## Mean nearest-neighbour distance, formation energy and maximum zone-centre phonon frequency without LO shift computed for a set of crystals that contain scandium

We report the mean nearest-neighbour distance, formation energy and maximum zone-centre phonon frequency without LO shift of 9 crystals that contain scandium. All values were computed with SevenNet-l3i5 in SevenNet 0.13.0.

| crystal | structure | mean nearest-neighbour distance (Å) | formation energy (eV/atom) | max. phonon at Γ, no LO shift (cm⁻¹) |
|---|---|---|---|---|
| ScGa3N4 | Pm-3m | 2.18 | −0.48 | 545 |
| ScAlGaInS6 | R3 | 2.46 | −0.96 | 346 |
| Sc5Al2P7 | C2/m | 2.57 | −1.13 | 316 |
| Y2ScInN4 | R3m | 2.37 | −1.27 | 577 |
| Y3Sc2InN6 | Cm | 2.32 | −1.43 | 587 |
| RbScRu2O6 | I-42m | 2.08 | −1.47 | 630 |
| La2ScInO6 | Fm-3m | 2.21 | −2.77 | 781 |
| ScTaO4 | Pnc2 | 1.96 | −3.17 | 812 |
| CaSc2HfO6 | R32 | 2.04 | −3.25 | 687 |

Crystals with a higher maximum zone-centre phonon frequency without LO shift tend to have a lower formation energy. The trend is not strict. ScGa3N4 and Sc5Al2P7 run against this trend. ScGa3N4 has the higher maximum zone-centre phonon frequency without LO shift (545 cm⁻¹ against 316 cm⁻¹). Yet its formation energy is higher (−0.48 eV/atom against −1.13 eV/atom). Averaged over the 4 crystals that contain oxygen, the formation energy is −2.67 eV/atom. The other crystals give a mean of −1.05 eV/atom.